## Computed volumes per atom for crystals of space group Pm

The table below lists the volumes per atom of 16 crystals of space group Pm, which I calculated with PET-MAD-S 1.6 in UPET. The mean atomic mass in the table is not a result of the calculations but follows directly from the chemical formula.

\begin{tabular}{lrr}
\hline
crystal & mean atomic mass (u) & volume per atom (Å³) \\
\hline
Ni7PdSi4Ge4 & 57.51 & 13.001 \\
MgPd3N3F3 & 44.26 & 12.969 \\
Si5GeP8 & 32.92 & 20.629 \\
Al3Ga3Au2Ir2 & 106.85 & 16.524 \\
Cd8Te3Se3S2 & 98.94 & 30.176 \\
Ni2PtRuSi4 & 65.73 & 13.225 \\
AlGa2InSb4 & 96.04 & 30.555 \\
AlGaSbAs & 73.35 & 25.938 \\
Pb2TeSe & 155.24 & 32.417 \\
AlGa2SbN4 & 43.03 & 12.488 \\
Ga2In6As7N & 85.43 & 25.096 \\
Al3Ga2InN6 & 34.94 & 11.524 \\
Si8GeC3 & 27.78 & 15.238 \\
In3Ag3SnSb & 113.57 & 23.831 \\
BaCa7Pb16 & 155.54 & 31.667 \\
Si5C3 & 22.06 & 12.584 \\
\hline
\end{tabular}

Pb2TeSe has the largest volume per atom in the table, at 32.417 Å³, while the smallest volume per atom, 11.524 Å³, belongs to Al3Ga2InN6. As a rule, though with some exceptions, I find a larger volume per atom for crystals whose mean atomic mass is higher. The tendency does not hold for Ni7PdSi4Ge4 and Si5GeP8. The mean atomic mass of Ni7PdSi4Ge4 is higher (57.51 u, against 32.92 u for Si5GeP8). Its volume per atom is smaller (13.001 Å³, against 20.629 Å³). Separating the 5 crystals that contain silicon from the rest gives mean volumes per atom of 14.935 Å³ and 23.017 Å³, respectively.